**The ionisation energy, minimum direct gap and electron affinity of films with (11-20) faces**

For 12 films with (11-20) faces, the table gives the ionisation energy, minimum direct gap and electron affinity as calculated with r2SCAN. The calculations were run in the unnamed code. The crystal structures used here were relaxed beforehand with PBEsol.

| crystal | crystal structure | film | ionisation energy (eV) | minimum direct gap (eV) | electron affinity (eV) |
|---|---|---|---|---|---|
| YAlO3(11-20) | R-3c | 7.9 Å | 6.7 | 4.65 | 2.091 |
| MgCdSeS(11-20) | P3m1 | 6.3 Å | 6.4 | 2.94 | 3.455 |
| ZnS(11-20) | R3m | 3.8 Å | 6.4 | 3.47 | 2.902 |
| MgZn2CdS4(11-20) | P3m1 | 9.8 Å | 6.3 | 2.84 | 3.415 |
| ZnHgSeS(11-20) | R3m | 16.3 Å | 5.9 | 1.16 | 4.697 |
| Al2GaInP4(11-20) | R3m | 9.8 Å | 5.7 | 1.58 | 4.423 |
| ZnHgTeSe(11-20) | R3m | 8.6 Å | 5.5 | 1.26 | 4.253 |
| GaInSb2(11-20) | P3m1 | 6.7 Å | 5.1 | 1.13 | 4.422 |
| GeSn(11-20) | P3m1 | 4.3 Å, H-capped | 5.1 | 2.08 | 3.313 |
| ScAl2InN4(11-20) | P3m1 | 6.6 Å | 5.0 | 1.87 | 3.116 |
| Pb3TeSeS(11-20) | P3m1 | 4.3 Å | 5.0 | 1.88 | 3.151 |
| SiGe2C(11-20) | P3m1 | 8.8 Å | 4.6 | 0.24 | 4.485 |

The electron affinity mostly runs against the minimum direct gap, so that a larger minimum direct gap tends to come with a smaller electron affinity. This does not hold for MgCdSeS(11-20) and ScAl2InN4(11-20). Although MgCdSeS(11-20) has the larger minimum direct gap of the two (2.94 eV against 1.87 eV), its electron affinity is larger, at 3.455 eV against 3.116 eV. Likewise, MgZn2CdS4(11-20) has a larger minimum direct gap than Pb3TeSeS(11-20) (2.84 eV and 1.88 eV), while its electron affinity is larger than that of Pb3TeSeS(11-20) (3.415 eV and 3.151 eV).